This table contains calculated values of transverse speed of sound, shear modulus and formation energy for 7 crystals of space group Pnnm. All calculations were done in VASP 6.6.1 using r2SCAN.

```json
[
  {"crystal": "RuSb2", "transverse speed of sound (km/s)": 3.2, "shear modulus (GPa)": 88.5, "formation energy (eV/atom)": -0.293},
  {"crystal": "FeP2", "transverse speed of sound (km/s)": 5.7, "shear modulus (GPa)": 170.3, "formation energy (eV/atom)": -0.434},
  {"crystal": "PtGe2", "transverse speed of sound (km/s)": 2.4, "shear modulus (GPa)": 59.9, "formation energy (eV/atom)": -0.332},
  {"crystal": "RuP2", "transverse speed of sound (km/s)": 5.0, "shear modulus (GPa)": 153.2, "formation energy (eV/atom)": -0.689},
  {"crystal": "OsP2", "transverse speed of sound (km/s)": 4.3, "shear modulus (GPa)": 172.3, "formation energy (eV/atom)": -0.607},
  {"crystal": "RuBi2", "transverse speed of sound (km/s)": 2.3, "shear modulus (GPa)": 63.8, "formation energy (eV/atom)": 0.088},
  {"crystal": "RuAs2", "transverse speed of sound (km/s)": 3.8, "shear modulus (GPa)": 119.5, "formation energy (eV/atom)": -0.463}
]
```

For most crystals in the table, a higher formation energy corresponds to a lower transverse speed of sound. The trend is broken by FeP2 and OsP2. With -0.434 eV/atom, FeP2 has a higher formation energy than OsP2 with -0.607 eV/atom, but the transverse speed of sound of FeP2 (5.7 km/s) is higher than that of OsP2 (4.3 km/s).